**Crystals of space group P6_3mc, calculated elastic constant C12, lattice parameter a and elastic constant C44**

Each row gives the elastic constant C12, lattice parameter a and elastic constant C44 of one of 10 crystals of space group P6_3mc, as calculated with MACE-MPA-0+D3(BJ) in MACE.

| crystal | C12 (GPa) | a (Å) | C44 (GPa) |
|---|---|---|---|
| In2TeSe | 19 | 4.1517 | 6.05 |
| NbTlC2 | 48 | 3.5002 | 9.63 |
| MoSeS | 52 | 3.2230 | 12.43 |
| ZnHgSe2 | 45 | 4.1671 | 12.47 |
| GaTe | 27 | 4.0720 | 16.11 |
| WSeS | 40 | 3.2131 | 19.40 |
| YInCO | 95 | 3.6032 | 40.66 |
| TiSiC2 | 190 | 3.1416 | 44.97 |
| YGaCO | 90 | 3.4050 | 58.41 |
| YAlCO | 99 | 3.4302 | 98.13 |

Where the elastic constant C12 is higher, the elastic constant C44 is mostly higher too. Compare NbTlC2 with GaTe: elastic constant C12 48 GPa against 27 GPa, elastic constant C44 9.63 GPa against 16.11 GPa. The elastic constant C12 of NbTlC2 is higher, yet its elastic constant C44 is lower. The 5 crystals that contain carbon have a mean elastic constant C12 of 104 GPa, the others one of 37 GPa.